We consider 11 crystals that contain silicon. Their shear modulus and bulk modulus were calculated with UPET at the PET-OMAD-S level and are listed below.

| crystal | shear modulus (GPa) | bulk modulus (GPa) |
|---|---|---|
| Si2GeO6 (C2) | 33.26 | 34 |
| SiSn (wurtzite) | 29.26 | 58 |
| Si2Sn (P-3m1) | 32.77 | 65 |
| CuSiAsS (R3m) | 37.72 | 82 |
| Ti2CdSi (Imma) | 53.31 | 119 |
| Ti2CdSi (I4/mmm) | 51.75 | 121 |
| Si5Ge2SnC4 (P3m1) | 63.63 | 129 |
| Ta3SiGe2 (P-3m1) | 47.84 | 156 |
| HfTa3Si8 (Amm2) | 71.96 | 157 |
| Ti2TaNbMo2Si12 (C2) | 120.06 | 167 |
| NbSi (Cmmm) | 66.48 | 171 |

On the whole, the crystals with the higher shear modulus are also those with the higher bulk modulus. Ti2CdSi (Imma) and Ta3SiGe2 form an exception: with shear modulus values of 53.31 GPa and 47.84 GPa, the bulk modulus of Ti2CdSi (Imma) (119 GPa) is lower than that of Ta3SiGe2 (156 GPa). Separating the 3 crystals that contain tantalum from the others gives mean bulk moduli of 160 GPa and 97 GPa, respectively. Whether all of these crystals can actually be made is not shown by calculations of this kind, and some of them exist only on paper.